**Crystals that contain cobalt, calculated density of states near the Fermi level, degree of spin polarisation near the Fermi level and maximum atomic spin moment**

For 12 crystals that contain cobalt, density of states near the Fermi level, degree of spin polarisation near the Fermi level and maximum atomic spin moment were calculated with revTPSS, using VASP 6.6.1. Atomic positions and cells were first relaxed with PBEsol.

| crystal | DOS within 0.2 eV of the Fermi level (states/eV per atom) | degree of spin polarisation (%) | max. spin moment of an atom (μB) |
|---|---|---|---|
| Co2Ni3Pd (P3m1) | 1.16 | 72 | 1.8 |
| CoNiPd (P3m1) | 1.15 | 71 | 1.9 |
| Fe2Co2Ni (I4mm) | 1.05 | 72 | 2.6 |
| Co2NiRh (P3m1) | 0.99 | 47 | 1.8 |
| FeCo2Pd2 (R3m) | 0.93 | 62 | 2.8 |
| Co2NiPd (Cmmm) | 0.91 | 70 | 1.8 |
| FeCo2Pt (P2/m) | 0.84 | 62 | 2.7 |
| Co2NiPt (P3m1) | 0.82 | 60 | 1.8 |
| FeCo2Pd (P4/mmm) | 0.81 | 66 | 2.8 |
| Co3Pd2PtSi3 (Amm2) | 0.79 | 54 | 0.8 |
| Mn5Co4Pd (P4/mmm) | 0.66 | 77 | 3.4 |
| FeCoB2 (P2_1/m) | 0.59 | 68 | 1.1 |

Between the density of states near the Fermi level and the degree of spin polarisation near the Fermi level of these crystals no clear connection appears.